## Net spin moment per atom outside the frozen 4f shells, formation energy and volume per atom of crystals of space group Immm that contain silicon

The table holds 15 crystals of space group Immm that contain silicon with their net spin moment per atom outside the frozen 4f shells, formation energy and volume per atom, all calculated with PBE using VASP 6.6.1.

| crystal | net moment per atom, without frozen 4f (μB) | formation energy (eV/atom) | volume per atom (Å³) |
|---|---|---|---|
| Dy2TmNi4Si4 | 0.000 | -0.78 | 15.9 |
| Nd3Ni4Si2Ge2 | 0.000 | -0.63 | 17.8 |
| PrErCo2Si4 | 0.000 | -0.62 | 16.9 |
| ErZr2V3Si6 | 0.028 | -0.62 | 16.1 |
| TmFeSi2 | 0.111 | -0.58 | 15.5 |
| Tm3Fe4Si4 | 0.000 | -0.58 | 15.9 |
| DyFeSi2 | 0.000 | -0.58 | 16.4 |
| ErMnSi2 | 0.262 | -0.56 | 15.9 |
| Er3Mn4Si4 | 0.837 | -0.52 | 16.6 |
| Sm3Mn4Si4 | 0.000 | -0.45 | 17.8 |
| Tb3Mn4Si2Ge2 | 0.989 | -0.41 | 18.4 |
| Sm3Cr4Si2Ge2 | 0.000 | -0.41 | 18.9 |
| DyFe6Ni4Si2 | 1.145 | -0.29 | 12.4 |
| HoFe10Si2 | 1.548 | -0.25 | 12.6 |
| TbFe10Si2 | 1.549 | -0.24 | 12.6 |

I see a tendency for the formation energy to be higher where the net spin moment per atom outside the frozen 4f shells is larger. I note TmFeSi2 as an exception. Against Sm3Cr4Si2Ge2, it has the larger net spin moment per atom outside the frozen 4f shells (0.111 μB against 0.000 μB), while its formation energy is lower (-0.58 eV/atom against -0.41 eV/atom). I get the lowest formation energy for Dy2TmNi4Si4 (-0.78 eV/atom) and the highest formation energy for TbFe10Si2 (-0.24 eV/atom). Mean formation energy: -0.65 eV/atom over the 3 crystals that contain thulium, -0.46 eV/atom over all others.